**Numerical experiment: density of states near the Fermi level and change in volume per atom of point defects in crystals that contain yttrium**

The table lists the density of states near the Fermi level and change in volume per atom of 16 point defects in crystals that contain yttrium, all calculated with r2SCAN in GPAW 26.7.0.

| crystal | crystal structure | defect | DOS within 0.4 eV of the Fermi level (states/eV per atom) | change in volume (%) |
|---|---|---|---|---|
| YB6 | Pm-3m | 16.7% C | 0.227 | −3.35 |
| Y2CoRu3 | R-3m | 25% Hf | 0.862 | −2.43 |
| YOs2 | P6_3/mmc | 25% Hf | 0.867 | −1.98 |
| LaY3Se4 | Pm-3m | Lu-doped, cell of 32 atoms | 0.519 | −1.77 |
| YC2 | Immm | Hf-doped, +1% biaxial strain in the (100) plane, cell of 24 atoms | 0.257 | −1.76 |
| YSi2 | P6/mmm | Hf-doped, cell of 36 atoms | 0.490 | −1.45 |
| YRu3B2 | P6/mmm | 25% C | 0.578 | −1.20 |
| YMgTl | P-62m | 16.7% Al | 0.344 | −1.08 |
| Y4Ge3 | I-43d | 16.7% As | 0.599 | −0.87 |
| YTi2Ga4 | I4/mmm | 6.25% Si | 0.699 | −0.54 |
| YCo5 | P6/mmm | 10% Ni | 1.001 | −0.40 |
| YGa5Co | P4/mmm | Ni-doped, cell of 28 atoms | 0.326 | 0.37 |
| YRh2 | cubic Laves | 25% La | 0.658 | 1.81 |
| YIr2Si2 | P4/nmm | 25% Zn | 0.498 | 2.35 |
| YAl2Ge2 | P-3m1 | Bi-doped, cell of 30 atoms | 0.311 | 2.97 |
| YNi2B2C | I4/mmm | 25% Au | 0.442 | 7.19 |

YCo5 with 10% Ni shows the highest density of states near the Fermi level in the table (1.001 states/eV per atom), YB6 with 16.7% C the lowest (0.227 states/eV per atom). As far as this table goes, the density of states near the Fermi level does not follow the change in volume per atom in any clear way. A mean density of states near the Fermi level of 0.730 states/eV per atom is found for the 3 crystals that contain cobalt, and of 0.499 states/eV per atom for the rest.